## Shear modulus and volume per atom across crystals that contain copper

Tabulated are calculated shear modulus and volume per atom (SevenNet-l3i5, SevenNet 0.13.0) for 16 crystals that contain copper.

| crystal | structure | shear modulus (GPa) | volume per atom (Å³) |
|---|---|---|---|
| Fe5CuPd2N2 | I4/mmm | 68.2 | 11.64 |
| Co7Cu | P4/mmm | 67.3 | 11.01 |
| Al8Co6CuPt | Pmmm | 60.4 | 12.23 |
| Fe2CoCu | Pmmm | 57.2 | 11.89 |
| AlInCu2O4 | P312 | 52.6 | 12.12 |
| GaInCu2O4 | P-3m1 | 43.4 | 12.74 |
| Ga2Cu9Au | P3m1 | 28.9 | 13.19 |
| Ni3CuAg2Sn2 | Pmm2 | 28.0 | 15.16 |
| Zn4CdCuO6 | Cm | 26.6 | 13.04 |
| VCuAsO6 | Cc | 24.1 | 13.56 |
| Ni5CuSn6 | P-3m1 | 22.2 | 17.56 |
| NiCuSn2 | Pmma | 18.9 | 18.16 |
| CuInS2 | P6_3/mmc | 12.7 | 23.82 |
| CuAgHgI4 | P222 | 5.9 | 37.83 |
| CuO | P6_3mc | 4.0 | 11.69 |
| CoNi3Cu8 | Pm-3m | 2.0 | 13.61 |

A higher shear modulus tends to go with a smaller volume per atom. Counter to this, the volume per atom of Ni3CuAg2Sn2 (15.16 Å³) is larger than that of CuO (11.69 Å³), although Ni3CuAg2Sn2 has the higher shear modulus (28.0 GPa against 4.0 GPa). Extremes of shear modulus: Fe5CuPd2N2 at 68.2 GPa and CoNi3Cu8 at 2.0 GPa.